For 8 crystals of two elements, elastic constant C44, Poisson's ratio and minimum optical phonon frequency were calculated with PBEsol, using VASP 6.6.1. The results are collected below.

| crystal | structure | C44 (GPa) | Poisson's ratio | min. optical phonon at Γ (cm⁻¹) |
|---|---|---|---|---|
| NiCu2 | fluorite | 12.9 | 0.474 | 187 |
| PdS | P4_2/mmc | 12.7 | 0.417 | 111 |
| AgH | wurtzite | 23.4 | 0.384 | 56 |
| AlPd3 | Cu3Au type | 96.6 | 0.351 | 129 |
| Mg3Pd | Cu3Au type | 56.9 | 0.298 | 121 |
| Si5Sn | P3m1 | 43.9 | 0.256 | 66 |
| BaSi2 | P4_132 | 46.0 | 0.247 | 54 |
| SiGe7 | P-43m | 61.0 | 0.218 | 74 |

The highest Poisson's ratio belongs to NiCu2 with 0.474, the lowest Poisson's ratio to SiGe7 with 0.218. Elastic constant C44 and Poisson's ratio mostly change in opposite directions, with higher elastic constants C44 going along with lower Poisson's ratios. AlPd3 and BaSi2 go against this. AlPd3 has the higher elastic constant C44 (96.6 GPa against 46.0 GPa), yet its Poisson's ratio, 0.351, is higher than that of BaSi2, 0.247. Splitting the table by whether the crystals contain silicon gives a mean Poisson's ratio of 0.240 for those 3 and 0.385 for the others.